For 9 crystals that contain nickel I computed the density of states near the Fermi level and Fermi velocity using LDA as implemented in VASP. The values are collected below. I used structures relaxed with r2SCAN as input for these calculations.

```
crystal           DOS within 0.2 eV of the Fermi level (states/eV per atom)  mean Fermi velocity (×10⁵ m/s)
NiW (P4/mmm)                                                          0.920                           4.232
BeNi (CsCl type)                                                      0.482                           4.390
NiPtSi2 (P4mm)                                                        0.270                           5.595
NiSi (Pmmn)                                                           0.278                           5.886
NiH (rock salt)                                                       0.392                           4.295
CoNiSiGe (Pmm2)                                                       0.509                           3.266
NiSi2 (fluorite)                                                      0.296                           6.778
NiCuSb2 (P-3m1)                                                       0.383                           7.344
NiCu2Ag (I-4m2)                                                       0.475                           5.766
```

The highest density of states near the Fermi level here belongs to NiW, at 0.920 states/eV per atom. At the other end is NiPtSi2, with 0.270 states/eV per atom. I see the Fermi velocity and the density of states near the Fermi level moving in opposite directions in most cases: a crystal with a higher Fermi velocity usually has a lower density of states near the Fermi level. Compare NiCuSb2 with NiPtSi2: the first has the higher Fermi velocity (7.344 ×10⁵ m/s against 5.595 ×10⁵ m/s) and still the higher density of states near the Fermi level (0.383 states/eV per atom against 0.270 states/eV per atom). NiW and NiH are almost equal in Fermi velocity, at 4.232 ×10⁵ m/s and 4.295 ×10⁵ m/s. Their densities of states near the Fermi level, 0.920 states/eV per atom and 0.392 states/eV per atom, are not. For the 4 entries that contain silicon, the mean density of states near the Fermi level comes to 0.338 states/eV per atom, compared with 0.530 states/eV per atom for all others.